**Defect formation energy, outward shift of the neighbours, maximum atomic spin moment and density of states near the Fermi level in a set of cobalt vacancies in crystals that contain nickel**

The defect formation energy, outward shift of the neighbours, maximum atomic spin moment and density of states near the Fermi level shown for the following 8 cobalt vacancies in crystals that contain nickel were obtained by calculation, with PBEsol as the method and the unnamed code as the code.

| crystal | crystal structure | defect | defect formation energy (eV) | mean outward shift of neighbours (Å) | max. spin moment of an atom (μB) | DOS within 0.4 eV of the Fermi level (states/eV per atom) |
|---|---|---|---|---|---|---|
| MnFeCoNi5 | P4/mmm | Co vacancy, cell of 31 atoms | 2.0 | −0.02 | 3.07 | 0.95 |
| Fe6Co3Ni2Pd | Cmmm | Co vacancy (next to 8 Fe, 3 Ni and 1 Pd), cell of 23 atoms | 1.9 | −0.02 | 2.68 | 1.04 |
| FeCoNi | I4mm | Co vacancy, cell of 26 atoms | 1.8 | −0.01 | 2.56 | 1.08 |
| Fe2CoNiB2 | Fmm2 | Co vacancy, cell of 35 atoms | 1.7 | −0.04 | 1.75 | 0.91 |
| Co5Ni4 | I4/mmm | Co vacancy (next to 8 Co and 4 Ni), cell of 26 atoms | 1.9 | 0.00 | 1.74 | 1.13 |
| CoNiCu | P3m1 | Co vacancy, cell of 26 atoms | 1.7 | −0.02 | 1.68 | 1.05 |
| Al4CoNiPt2 | Amm2 | Co vacancy, +1.5% biaxial strain in the (001) plane, cell of 31 atoms | 0.7 | 0.00 | 0.38 | 0.45 |
| CoNi2RuGe4 | Pm | Co vacancy (site 2 of 2), cell of 31 atoms | 1.1 | −0.06 | 0.00 | 0.42 |

In most cases, a crystal whose defect formation energy is higher also has a larger maximum atomic spin moment. One exception is the Co vacancy in Co5Ni4. Its defect formation energy of 1.9 eV is higher than the 1.8 eV of the Co vacancy in FeCoNi, but its maximum atomic spin moment, 1.74 μB, is smaller than that of the Co vacancy in FeCoNi, 2.56 μB. The maximum atomic spin moment ranges from 0.00 μB for the Co vacancy in CoNi2RuGe4 to 3.07 μB for the Co vacancy in MnFeCoNi5. The defects here carry no charge, and the energies assume exchange of atoms with the pure elements.